For 13 crystals of space group Cm I give here the mean nearest-neighbour distances. The values come from my own calculations with PBE, run in GPAW. Unlike the other columns, the mean atomic mass comes from the formula and not from any calculation.

| crystal | mean atomic mass (u) | mean nearest-neighbour distance (Å) |
|---|---|---|
| TaSi3C4 | 39.16 | 1.79 |
| Al2GaInN4 | 36.82 | 1.95 |
| ZrHfPb2O6 | 78.01 | 2.12 |
| AlB3Bi2As2 | 78.40 | 2.22 |
| Si2Ge | 42.93 | 2.39 |
| Ti7NiSi8 | 38.65 | 2.47 |
| TaNb2AsP2 | 83.94 | 2.55 |
| Ta2AsP | 116.95 | 2.56 |
| TaNb3As6P2 | 80.93 | 2.59 |
| W2MoSi4Ge2 | 80.14 | 2.62 |
| ZrCu | 77.39 | 2.65 |
| Ge7SnPb4 | 121.33 | 2.66 |
| BaSr3Pb4 | 153.62 | 3.34 |

Of the crystals listed, BaSr3Pb4 has the largest mean nearest-neighbour distance, 3.34 Å, and TaSi3C4 the smallest, 1.79 Å. Where one crystal has a higher mean atomic mass than another, its mean nearest-neighbour distance is usually larger too.

TaNb2AsP2 has a higher mean atomic mass than ZrCu (83.94 u against 77.39 u), yet its mean nearest-neighbour distance is smaller: 2.55 Å against 2.65 Å. TaSi3C4 and Ti7NiSi8 have nearly the same mean atomic mass, 39.16 u and 38.65 u, but clearly different mean nearest-neighbour distances: 1.79 Å and 2.47 Å.